This table brings together the elastic constant C33 and elastic constant C11 of 8 crystals of space group P4/mmm. The numbers come from calculations with vdW-DF-cx in SIESTA.

```
crystal     C33 (GPa)  C11 (GPa)
Li2SnPb          48.0       57.0
RbSr3AsSe2      102.4       79.7
YPbPTe          161.7      119.2
YPbPS           173.3      141.7
TiPbSO2         198.2      284.8
KLaSn2O6        290.1      286.0
Sc2AlInN4       326.0      406.2
Sc2AlGaN4       359.1      455.6
```

- Every crystal holds the same place whether the table is sorted by elastic constant C33 or by elastic constant C11.
- Among these crystals, Sc2AlGaN4 has the highest elastic constant C33, at 359.1 GPa, while Li2SnPb has the lowest elastic constant C33, at 48.0 GPa.
- Of all the crystals, 4 contain lead. Their mean elastic constant C33 is 145.3 GPa, against 269.4 GPa for the remaining ones.